### Calculated bulk modulus and minimum direct gap across crystals that contain oxygen

For 10 crystals that contain oxygen, the table gives the bulk modulus and minimum direct gap that VASP 6.6.1 yields at the LDA level.

```
crystal,structure,bulk modulus (GPa),minimum direct gap (eV)
Li2O,antifluorite,94,5.846
LaCuO2,R-3m,119,2.381
MgO,zinc blende,132,3.709
ZnO,P4_2/mnm,149,0.769
ZnO,wurtzite,162,0.787
BaSrZrSnO6,F-43m,173,4.473
SrSnO3,cubic perovskite,174,2.503
TiPbO4,Cmmm,194,0.853
ScGaIn2O6,R3,195,2.744
HfSiO4,I-4m2,224,4.012
```

The bulk modulus does not follow the minimum direct gap in any clear way here. The minimum direct gap ranges from 0.769 eV for ZnO (P4_2/mnm) to 5.846 eV for Li2O.